Crystals of four elements and their calculated mean nearest-neighbour distance and effective hole mass

The table below lists the mean nearest-neighbour distance and effective hole mass of 11 crystals of four elements, all of which were calculated with SCAN in VASP.

| crystal | mean nearest-neighbour distance (Å) | hole mass (mₑ) |
|---|---|---|
| CsKH2F4 (I422) | 1.589 | 2.9 |
| Si2GeSnO8 (Cmmm) | 1.818 | 1.3 |
| LuScAl2O6 (P2_1/c) | 1.840 | 1.3 |
| Si2SnPbO8 (Cmmm) | 1.841 | 1.5 |
| NiWPb2O6 (Fm-3m) | 2.104 | 0.7 |
| TaPb2BiO6 (C2/m) | 2.123 | 0.5 |
| BaZr2SnO6 (Amm2) | 2.134 | 2.7 |
| La2HS2F (P-6m2) | 2.596 | 1.0 |
| NaGa2AgTe4 (I-4) | 2.695 | 0.3 |
| K2Be2SbAs (P-6m2) | 2.720 | 0.3 |
| CsLuCdSe3 (Cmcm) | 2.816 | 0.5 |

The largest mean nearest-neighbour distance in the table belongs to CsLuCdSe3 (2.816 Å), and the smallest to CsKH2F4 (1.589 Å). The table suggests that a larger mean nearest-neighbour distance goes, more often than not, with a smaller effective hole mass. The comparison between BaZr2SnO6 and Si2GeSnO8 runs the other way. Although the mean nearest-neighbour distance of BaZr2SnO6 is larger, at 2.134 Å against 1.818 Å, its effective hole mass is larger, at 2.7 mₑ against 1.3 mₑ. Although the mean nearest-neighbour distance of TaPb2BiO6 (2.123 Å) is very close to that of BaZr2SnO6 (2.134 Å), the two differ clearly in effective hole mass, with 0.5 mₑ against 2.7 mₑ.